VASP calculations with PBE provided the mean nearest-neighbour distance and density of the 12 crystals that contain indium in the table. The mean atomic mass is determined by the formula and requires no calculation.

| crystal | mean nearest-neighbour distance (Å) | density (g/cm³) | mean atomic mass (u) |
|---|---|---|---|
| YGaIn3N5 (R3m) | 2.1314 | 6.05 | 57.31 |
| Ga2In3As3N2 (R3m) | 2.3006 | 5.63 | 73.67 |
| AlGaIn2As4 (Pm) | 2.5362 | 4.89 | 78.25 |
| AlIn3As4 (P3m1) | 2.6006 | 4.97 | 83.89 |
| AlInSbAs (P222_1) | 2.6167 | 4.74 | 84.62 |
| In8Sb3P5 (Pm) | 2.6340 | 4.98 | 89.92 |
| In6Ni5Ag (Pmmm) | 2.6506 | 8.13 | 90.85 |
| LiIn3Pt2 (R3m) | 2.7235 | 9.42 | 123.59 |
| InIr (CsCl type) | 2.8198 | 14.77 | 153.52 |
| Sc4AlInIr2 (Pmmm) | 2.8623 | 7.65 | 88.26 |
| GaIn (I-4m2) | 2.9318 | 6.30 | 92.27 |
| InAg (P-3m1) | 2.9626 | 8.34 | 111.34 |

A higher mean atomic mass tends to accompany a larger mean nearest-neighbour distance, though not in every case. Although In6Ni5Ag has a higher mean atomic mass than Sc4AlInIr2 (90.85 u and 88.26 u), its mean nearest-neighbour distance of 2.6506 Å is smaller than the 2.8623 Å of Sc4AlInIr2. The largest and smallest values of the mean nearest-neighbour distance are those of InAg (2.9626 Å) and YGaIn3N5 (2.1314 Å).